For 8 crystals of three elements, the table gives the minimum direct gaps, as calculated with LDA+SOC in GPAW. The crystal structures were relaxed beforehand with PBE+D3(BJ). No calculation is needed for the mean atomic mass, which follows from the formula.

```
crystal   structure  minimum direct gap (eV)  mean atomic mass (u)
WTeSe         P-6m2                    0.441                   130
W2Te3Se        P3m1                    0.636                   138
WSeS          P-6m2                    0.698                    98
MoSeS         P-6m2                    0.787                    69
SnSeS          C2/m                    0.830                    77
WSeS         P6_3mc                    1.466                    98
WSeS          P-3m1                    1.468                    98
Al3Ga5S8       P3m1                    1.810                    43
```

The largest minimum direct gap belongs to Al3Ga5S8, at 1.810 eV. The smallest belongs to WTeSe, at 0.441 eV. In most cases, the crystal with the larger minimum direct gap has the lower mean atomic mass. WSeS (P-3m1) and MoSeS go against this. WSeS (P-3m1) has the larger minimum direct gap (1.468 eV against 0.787 eV), yet its mean atomic mass is higher: 98 u against 69 u.